Below, 6 point defects in crystals that contain silicon are listed together with their density of states near the Fermi level, maximum shift of a host atom and defect formation energy. All values were obtained from calculations with LDA in the unnamed plane-wave code.

```
crystal    crystal structure                               defect  DOS within 0.4 eV of the Fermi level (states/eV per atom)  max. shift of a host atom (Å)  defect formation energy (eV)
Hf3Ni2Si3               Cmcm    Hf interstitial, cell of 49 atoms                                                      0.485                           2.64                           4.1
YIr2Si2               I4/mmm     N interstitial, cell of 26 atoms                                                      0.267                           0.45                          -0.5
LaNiSi                I4_1md    Ni interstitial, cell of 31 atoms                                                      0.686                           0.38                          -0.1
In2SiS                   R3m  In-on-Si antisite, cell of 28 atoms                                                      0.249                           0.20                           0.5
Co4NiSi10               R-3m    Ni interstitial, cell of 46 atoms                                                      0.232                           0.17                          -0.2
WMoSi4                  Cmmm          W vacancy, cell of 47 atoms                                                      0.100                           0.07                           3.3
```

As a rule, crystals whose maximum shift of a host atom is larger also have a higher density of states near the Fermi level. An exception is formed by the Hf interstitial in Hf3Ni2Si3 and the Ni interstitial in LaNiSi: the Hf interstitial in Hf3Ni2Si3 has the larger maximum shift of a host atom (2.64 Å against 0.38 Å), yet its density of states near the Fermi level is lower (0.485 states/eV per atom against 0.686 states/eV per atom). Among the crystals listed, the Hf interstitial in Hf3Ni2Si3 has the largest maximum shift of a host atom, at 2.64 Å, and the W vacancy in WMoSi4 the smallest, at 0.07 Å. Neutral defects are assumed throughout, and their energies are referred to the pure elements, with which atoms are exchanged.